# Calculated Young's modulus, longitudinal speed of sound, mean nearest-neighbour distance and Debye temperature for crystals that contain aluminium

Here are 8 crystals that contain aluminium. For each I give the Young's modulus, longitudinal speed of sound, mean nearest-neighbour distance and Debye temperature as I calculated them at the PET-MAD-S 1.6+D3(BJ) level with UPET.

```
crystal       structure  Young's modulus (GPa)  longitudinal speed of sound (km/s)  mean nearest-neighbour distance (Å)  elastic Debye temperature (K)
Al6Ga2P7N            Cm                 135.44                               7.466                                 2.22                            533
Al2AsP            P-4m2                 109.45                               6.545                                 2.39                            446
Al4BSb5            Imm2                  87.68                               4.841                                 2.51                            307
AlInAg2W4O16         P2                 102.64                               4.548                                 1.88                            323
Al2Ga3Sb3As2       Imm2                  84.45                               4.546                                 2.52                            291
AlGa2Sb2As         Imm2                  84.44                               4.496                                 2.56                            286
ScAlGa2Se6           R3                  62.00                               4.482                                 2.52                            250
AlGaIn6Sb6P2       Imm2                  59.77                               3.885                                 2.60                            220
```

Sorting by Debye temperature reproduces the order by Young's modulus exactly, with no crystal out of place.